# Table of outward shift of the neighbours and maximum shift of a host atom for point defects in crystals that contain iridium

The following data cover 7 point defects in crystals that contain iridium. Their outward shift of the neighbours and maximum shift of a host atom were calculated with MACE-MPA-0, using MACE.

| crystal | crystal structure | defect | mean outward shift of neighbours (Å) | max. shift of a host atom (Å) |
|---|---|---|---|---|
| IrO2 | P4_2/mnm | O vacancy, cell of 23 atoms | −0.191 | 0.3 |
| Ir3RuO8 | Cmmm | O vacancy (site 2 of 3), cell of 23 atoms | −0.134 | 0.2 |
| Ba2IrO4 | I4/mmm | O vacancy (next to 1 Ir), cell of 34 atoms | −0.022 | 0.2 |
| TiIr2WO8 | Immm | O vacancy (next to 2 Ir and 1 W), cell of 23 atoms | −0.094 | 0.2 |
| CuIrGeS4 | Imma | Ir-on-Ge antisite, cell of 28 atoms | −0.073 | 0.1 |
| Al4CoCu2Ir | Cmm2 | Al vacancy (site 3 of 3), cell of 31 atoms | −0.030 | 0.1 |
| Al3Rh2Ir | Cmmm | Rh-on-Al antisite (next to 2 Ir and 6 Rh), cell of 24 atoms | 0.072 | 0.1 |

Of the crystals listed, the Rh-on-Al antisite in Al3Rh2Ir has the largest outward shift of the neighbours (0.072 Å) and the O vacancy in IrO2 the smallest outward shift of the neighbours (−0.191 Å). The maximum shifts of a host atom and outward shifts of the neighbours broadly run in opposite directions: crystals with a larger maximum shift of a host atom mostly show a smaller outward shift of the neighbours.

One departure from the tendency involves the O vacancy in Ba2IrO4 and the Ir-on-Ge antisite in CuIrGeS4. Although the O vacancy in Ba2IrO4 has the larger maximum shift of a host atom of the two, at 0.2 Å against 0.1 Å, its outward shift of the neighbours of −0.022 Å is larger than the −0.073 Å of the Ir-on-Ge antisite in CuIrGeS4. For the 4 crystals that contain oxygen, the outward shift of the neighbours averages −0.110 Å. The remaining entries average −0.010 Å.